**The minimum direct gap and ionisation energy of films that contain tin as calculated**

Below are 6 films that contain tin with their minimum direct gap and ionisation energy. All values are calculated, with rev-vdW-DF2 in VASP. For the structures I relied on a prior relaxation with r2SCAN.

| crystal | crystal structure | film | minimum direct gap (eV) | ionisation energy (eV) |
|---|---|---|---|---|
| Si3GeSn2(11-20) | P3m1 | 8.2 Å, H-capped | 1.0 | 4.665 |
| GeSnO4(010) | Cmmm | 13.3 Å | 1.1 | 7.634 |
| Si2Ge3Sn(11-20) | P3m1 | 8.1 Å, H-capped | 1.1 | 4.673 |
| Si3Sn(100) | C2/m | 6.6 Å, H-capped | 1.2 | 4.919 |
| SnSiO4(010) | Cmmm | 16.1 Å | 1.6 | 7.343 |
| SrSnS2(010) | P2_1/c | 17.5 Å | 1.7 | 4.132 |

In this table the largest minimum direct gap belongs to SrSnS2(010), with 1.7 eV, and the smallest minimum direct gap to Si3GeSn2(11-20), with 1.0 eV. Sorting the crystals by minimum direct gap does not bring their ionisation energy into any recognisable order. I split the table into the 3 crystals that contain germanium and the others. The mean minimum direct gap is 1.1 eV for the first group and 1.5 eV for the second.